The table below gives the density of states near the Fermi level, distance to the site's neighbours and change in volume per atom of 12 ruthenium-doped crystals, calculated with HSE06 in the unnamed code.

```json
[
  {"crystal": "NbN", "crystal structure": "WC type", "defect": "Ru-doped, cell of 36 atoms", "DOS within 0.4 eV of the Fermi level (states/eV per atom)": 0.1, "mean distance to neighbours (Å)": 2.308, "change in volume (%)": -0.171},
  {"crystal": "WSi2", "crystal structure": "I4/mmm", "defect": "Ru-doped, cell of 48 atoms", "DOS within 0.4 eV of the Fermi level (states/eV per atom)": 0.1, "mean distance to neighbours (Å)": 2.612, "change in volume (%)": -0.298},
  {"crystal": "MoP2", "crystal structure": "Cmc2_1", "defect": "Ru-doped, cell of 36 atoms", "DOS within 0.4 eV of the Fermi level (states/eV per atom)": 0.1, "mean distance to neighbours (Å)": 2.472, "change in volume (%)": -0.291},
  {"crystal": "IrGe4", "crystal structure": "P3_121", "defect": "Ru-doped, cell of 30 atoms", "DOS within 0.4 eV of the Fermi level (states/eV per atom)": 0.2, "mean distance to neighbours (Å)": 2.515, "change in volume (%)": -0.012},
  {"crystal": "HfN", "crystal structure": "rock salt", "defect": "Ru-doped, cell of 32 atoms", "DOS within 0.4 eV of the Fermi level (states/eV per atom)": 0.3, "mean distance to neighbours (Å)": 2.242, "change in volume (%)": -0.779},
  {"crystal": "CuRh2Si", "crystal structure": "Heusler", "defect": "Ru-doped, cell of 32 atoms", "DOS within 0.4 eV of the Fermi level (states/eV per atom)": 0.3, "mean distance to neighbours (Å)": 2.508, "change in volume (%)": 0.007},
  {"crystal": "AuSn", "crystal structure": "NiAs type", "defect": "Ru-doped, cell of 32 atoms", "DOS within 0.4 eV of the Fermi level (states/eV per atom)": 0.3, "mean distance to neighbours (Å)": 2.731, "change in volume (%)": -1.983},
  {"crystal": "Ir5Sn7", "crystal structure": "I4mm", "defect": "Ru-doped, cell of 36 atoms", "DOS within 0.4 eV of the Fermi level (states/eV per atom)": 0.3, "mean distance to neighbours (Å)": 2.725, "change in volume (%)": -0.188},
  {"crystal": "IrO2", "crystal structure": "P4_2/mnm", "defect": "Ru-doped, cell of 24 atoms", "DOS within 0.4 eV of the Fermi level (states/eV per atom)": 0.4, "mean distance to neighbours (Å)": 1.957, "change in volume (%)": -0.308},
  {"crystal": "VIr3", "crystal structure": "Cu3Au type", "defect": "Ru-doped, cell of 32 atoms", "DOS within 0.4 eV of the Fermi level (states/eV per atom)": 0.4, "mean distance to neighbours (Å)": 2.667, "change in volume (%)": -0.119},
  {"crystal": "V3Ir", "crystal structure": "Pm-3n", "defect": "Ru-doped, cell of 32 atoms", "DOS within 0.4 eV of the Fermi level (states/eV per atom)": 0.4, "mean distance to neighbours (Å)": 2.638, "change in volume (%)": -0.116},
  {"crystal": "Ir3W", "crystal structure": "P6_3/mmc", "defect": "Ru-doped, cell of 24 atoms", "DOS within 0.4 eV of the Fermi level (states/eV per atom)": 0.4, "mean distance to neighbours (Å)": 2.709, "change in volume (%)": -0.221}
]
```

The largest change in volume per atom in the table belongs to Ru-doped CuRh2Si, at 0.007 %, and the smallest to Ru-doped AuSn, at −1.983 %. No clear trend links the density of states near the Fermi level to the change in volume per atom in the data shown.